A table of change in volume per atom and gap between filled and empty levels for tin-doped crystals

The table below lists the change in volume per atom and gap between filled and empty levels of 17 tin-doped crystals, all calculated with HSE06 in the unnamed code.

| crystal | crystal structure | defect | change in volume (%) | gap between filled and empty levels (eV) |
|---|---|---|---|---|
| MgB4 | Pnma | Sn-doped, cell of 40 atoms | 6.606 | 0.000 |
| AlAgO2 | R-3m | Sn-doped, cell of 28 atoms | 5.630 | 0.000 |
| SiO2 | P3_221 | Sn-doped, cell of 27 atoms | 4.367 | 6.156 |
| ZnSiN2 | Pna2_1 | Sn-doped, cell of 32 atoms | 3.535 | 4.280 |
| Al2O3 | Pbcn | Sn-doped, cell of 40 atoms | 3.521 | 1.083 |
| Na3InP2O8 | C2/m | Sn-doped, cell of 56 atoms | 3.193 | 2.346 |
| CaV2O6 | C2/m | Sn-doped, cell of 27 atoms | 3.161 | 2.704 |
| ZnTe | zinc blende | Sn-doped, cell of 32 atoms | 3.147 | 1.156 |
| LaVO4 | P2_1/c | Sn-doped, cell of 24 atoms | 2.976 | 2.487 |
| WSi2 | P6_222 | Sn-doped, cell of 27 atoms | 2.613 | 0.326 |
| MgGeN2 | Pna2_1 | Sn-doped, cell of 32 atoms | 2.225 | 3.837 |
| Sc2O3 | C2/m | Sn-doped, cell of 30 atoms | 1.512 | 0.000 |
| Ga2TeSe2 | I4_1md | Sn-doped, cell of 40 atoms | 1.459 | 0.000 |
| MgTe | wurtzite | Sn-doped, cell of 48 atoms | 1.250 | 2.151 |
| ZnGeSb2 | I-42d | Sn-doped, cell of 32 atoms | 0.000 | 0.000 |
| PbTiO3 | P2_1/m | Sn-doped, cell of 30 atoms | -1.109 | 3.471 |
| Si2CN4 | Aea2 | Sn-doped, cell of 28 atoms | -2.451 | 3.283 |

Despite nearly matching change in volume per atom (3.535 % for Sn-doped ZnSiN2, 3.521 % for Sn-doped Al2O3), the two differ clearly in gap between filled and empty levels, with 4.280 eV and 1.083 eV. In this table, change in volume per atom and gap between filled and empty levels show no clear relation to each other.